## Crystals of space group P4/mmm that contain nitrogen: lattice parameter a, Young's modulus and elastic constant C13

This table holds calculated lattice parameter a, Young's modulus and elastic constant C13 for 8 crystals of space group P4/mmm that contain nitrogen. The method is LDA, and the program is Quantum ESPRESSO 7.5.

| crystal | a (Å) | Young's modulus (GPa) | C13 (GPa) |
|---|---|---|---|
| TiAlN2 | 2.8952 | 497.3 | 163.02 |
| ScAlN2 | 3.0105 | 441.3 | 136.86 |
| Ti2CN | 2.9798 | 536.9 | 131.62 |
| Hf2CN | 3.1984 | 518.1 | 114.12 |
| Zr2CN | 3.2416 | 458.5 | 112.69 |
| YScN2 | 3.2875 | 354.2 | 93.99 |
| Li5InTeN2 | 4.2267 | 67.1 | 25.55 |
| Li5GaTeN2 | 4.2471 | 64.1 | 24.19 |

Young's modulus ranges from 64.1 GPa for Li5GaTeN2 to 536.9 GPa for Ti2CN. As lattice parameter a rises, Young's modulus mostly falls.

Ti2CN and TiAlN2 break the pattern. The lattice parameter a of Ti2CN is larger (2.9798 Å against 2.8952 Å), but its Young's modulus is higher (536.9 GPa against 497.3 GPa). One element changes down a group, yet the Young's modulus rises at some steps and falls at others (Ti2CN 536.9 GPa, Zr2CN 458.5 GPa, Hf2CN 518.1 GPa). For the 3 crystals that contain carbon, the mean Young's modulus comes to 504.5 GPa. The remaining crystals give 284.8 GPa.